This screening covered 7 crystals that contain oxygen. Their Young's modulus, Debye temperature and mean nearest-neighbour distance were computed with MACE-MPA-0+D3(BJ) in MACE 0.3.16 and are collected in the table.

```
crystal,structure,Young's modulus (GPa),elastic Debye temperature (K),mean nearest-neighbour distance (Å)
YAlO3,C2/m,195.60,584.5,1.9714
HfGeO4,Pmn2_1,263.69,537.0,1.9504
Mg3CdO4,Amm2,79.57,388.5,1.9888
GeSb2O5,Cmc2_1,72.28,302.2,1.8957
HfSnO4,Pmn2_1,244.14,491.2,2.0795
HfSiO4,Pmn2_1,323.45,634.3,1.8605
MgIn4CdO8,F-43m,132.26,392.1,2.1386
```

The Debye temperature ranges from 302.2 K for GeSb2O5 to 634.3 K for HfSiO4. Where the Young's modulus is higher, the Debye temperature is usually higher too. The trend has exceptions. HfGeO4 has a higher Young's modulus than YAlO3 (263.69 GPa against 195.60 GPa), yet its Debye temperature, 537.0 K, is lower than that of YAlO3, 584.5 K. Mean Debye temperature: 554.2 K for the 3 crystals that contain hafnium, 416.8 K for all others. Down the group, the Debye temperature falls at each step: HfSiO4 634.3 K, HfGeO4 537.0 K, HfSnO4 491.2 K.